### Volume per atom, density and minimum direct gap of crystals that contain aluminium: calculated values

This table contains 15 crystals that contain aluminium. For each, the volume per atom, density and minimum direct gap were calculated with revTPSS in VASP.

| crystal | volume per atom (Å³) | density (g/cm³) | minimum direct gap (eV) |
|---|---|---|---|
| AlGaIn4As5P (Cm) | 26.12 | 5.095 | 0.3 |
| AlInAs2 (Pmn2_1) | 25.54 | 4.741 | 0.8 |
| Al2SbP (R3m) | 24.76 | 3.466 | 0.6 |
| AlAgSe2 (I-42d) | 24.58 | 4.945 | 1.4 |
| AlInP2 (R3m) | 23.07 | 3.666 | 1.7 |
| GaAl3As4 (Pmm2) | 22.93 | 4.076 | 1.5 |
| Cs2AlAgH6 (Fm-3m) | 14.51 | 4.653 | 0.7 |
| TaAlPb2O6 (P4/mmm) | 12.31 | 9.686 | 1.4 |
| Sr2NbAlO6 (Fm-3m) | 12.06 | 5.387 | 2.9 |
| ScAlGa2N4 (P-42m) | 12.02 | 4.617 | 2.7 |
| LaAl2BiO6 (I-42m) | 10.85 | 7.622 | 2.6 |
| Sc3AlN4 (C2/m) | 10.79 | 4.193 | 1.3 |
| GaAl3N4 (P-43m) | 10.77 | 3.985 | 3.3 |
| AlGa2InO6 (R3) | 10.28 | 6.096 | 2.8 |
| ScAlO3 (cubic perovskite) | 9.51 | 4.188 | 2.4 |

Of all entries, TaAlPb2O6 has the highest density (9.686 g/cm³) and Al2SbP the lowest density (3.466 g/cm³). The table shows no clear relation between the minimum direct gap and the density. The mean density is 6.596 g/cm³ among the 5 crystals that contain oxygen and 4.344 g/cm³ among the others.